### Crystals that contain aluminium: maximum zone-centre phonon frequency without LO shift, mean nearest-neighbour distance, density and minimum optical phonon frequency

Below are maximum zone-centre phonon frequency without LO shift, mean nearest-neighbour distance, density and minimum optical phonon frequency of 6 crystals that contain aluminium, calculated with HSE06 using the unnamed code.

```
crystal               max. phonon at Γ, no LO shift (cm⁻¹)  mean nearest-neighbour distance (Å)  density (g/cm³)  min. optical phonon at Γ (cm⁻¹)
Al2Co (antifluorite)                                 333.9                               2.4206            4.292                              271
Al4C3 (R-3m)                                         890.4                               1.9601            2.991                              178
AlGaInSb3 (Cm)                                       313.4                               2.6876            5.153                               52
AlGa4InN6 (Cmmm)                                     707.2                               2.0716            7.160                              129
AlP (P6_3/mmc)                                       481.1                               2.3373            2.453                             -301
AlSb (Cmcm)                                          246.1                               2.7750            5.279                               76
```

At 890.4 cm⁻¹, the maximum zone-centre phonon frequency without LO shift of Al4C3 is the highest here. The maximum zone-centre phonon frequency without LO shift of AlSb, 246.1 cm⁻¹, is the lowest. The mean nearest-neighbour distance and the maximum zone-centre phonon frequency without LO shift put the crystals in exactly opposite order. The negative values here mark imaginary phonon frequencies, and those mean the structure isn't stable in this form.